### Data set of point defects in crystals that contain zinc: maximum atomic spin moment and maximum gap near the Fermi level

This table lists the maximum atomic spin moment and maximum gap near the Fermi level of 6 point defects in crystals that contain zinc. All values were calculated with LDA in VASP. The structures used here are not relaxed with the same method. They were relaxed earlier with r2SCAN.

| crystal | crystal structure | defect | max. spin moment of an atom (μB) | max. gap near the Fermi level (eV) |
|---|---|---|---|---|
| Mg3ZnO4 | Cmmm | Zn vacancy, cell of 31 atoms | 0.184 | 3.640 |
| ZnAlGaO4 | Imma | Li-doped, cell of 28 atoms | 0.106 | 3.544 |
| ZnSiO3 | Imm2 | N-doped, cell of 50 atoms | 0.450 | 1.776 |
| ZnAlInO4 | Imma | Cd-doped, cell of 28 atoms | 0.132 | 1.722 |
| ZnS | wurtzite | Re-doped, cell of 48 atoms | 0.469 | 1.394 |
| ZnTe | wurtzite | Cr-doped, cell of 36 atoms | 3.550 | 0.513 |

The largest maximum gap near the Fermi level here is that of the Zn vacancy in Mg3ZnO4, 3.640 eV, and the smallest is that of Cr-doped ZnTe, 0.513 eV. Across the table, a larger maximum gap near the Fermi level tends to go with a smaller maximum atomic spin moment. The Zn vacancy in Mg3ZnO4 and Li-doped ZnAlGaO4 go against this tendency. The Zn vacancy in Mg3ZnO4 has the larger maximum gap near the Fermi level of the two (3.640 eV against 3.544 eV), yet its maximum atomic spin moment (0.184 μB) is larger than that of Li-doped ZnAlGaO4 (0.106 μB).